We calculated the formation energies of 6 crystals that contain germanium using PBEsol as implemented in VASP. The table below collects the values. The average atomic mass came from the formula alone, not from the calculations.

```
crystal             mean atomic mass (u)  formation energy (eV/atom)
Sr4Ca4GeSn3 (Pm)                    78.3                      -0.692
Sr2AuPd3Ge4 (C222)                  98.2                      -0.682
ZrPtSiGe (Pm)                       96.8                      -0.606
NiPd2IrGe4 (Pm)                     94.3                      -0.422
Ge15Sn (P3m1)                       75.5                       0.024
Si8Ge6SnC (Cm)                      49.4                       0.185
```

The mean atomic mass and the formation energy tended to move in opposite directions in this table. A counterexample came from ZrPtSiGe and Sr4Ca4GeSn3: with 96.8 u the mean atomic mass of ZrPtSiGe was higher than the 78.3 u of Sr4Ca4GeSn3, but its formation energy of -0.606 eV/atom was higher than -0.692 eV/atom.

Averaged over the 3 crystals that contain tin, the formation energy came to -0.161 eV/atom. For the others it was -0.570 eV/atom. Among these crystals, Si8Ge6SnC had the highest formation energy, at 0.185 eV/atom, and Sr4Ca4GeSn3 the lowest, at -0.692 eV/atom.